PBEsol calculations in Quantum ESPRESSO supplied the band gap and effective hole mass of the 8 crystals of 5 elements in the following table. Unlike the other quantities, the mean atomic mass requires no calculation beyond the formula.

| crystal | structure | band gap (eV) | mean atomic mass (u) | hole mass (mₑ) |
|---|---|---|---|---|
| Hf2TiSnPb4O12 | I4mm | 2.343 | 77.2 | 0.58 |
| NaLiLa2Sn4O12 | Pm | 2.276 | 48.7 | 2.62 |
| Al2Ga2SbAs2P | Aem2 | 0.633 | 62.0 | 0.16 |
| Na2Ga2Si3GeO12 | P1 | 3.917 | 26.7 | 3.25 |
| BaAlAsO3F2 | P-62c | 2.295 | 40.7 | 5.30 |
| Ga4Tl4TeSe2S5 | Pm | 0.357 | 96.4 | 0.49 |
| CsRbSI3Br3 | R3m | 0.718 | 96.8 | 0.86 |
| TiZnNi3SiO8 | R3m | 0.679 | 31.8 | 1.61 |

The largest band gap belongs to Na2Ga2Si3GeO12 (3.917 eV) and the smallest to Ga4Tl4TeSe2S5 (0.357 eV). The effective hole mass and the band gap broadly go together: crystals whose effective hole mass is larger mostly have a larger band gap. A departure from this is found for NaLiLa2Sn4O12 and Hf2TiSnPb4O12. Although the effective hole mass of NaLiLa2Sn4O12 is larger (2.62 mₑ versus 0.58 mₑ), its band gap is smaller (2.276 eV versus 2.343 eV). The 5 crystals that contain oxygen have a mean band gap of 2.302 eV, the remainder one of 0.569 eV.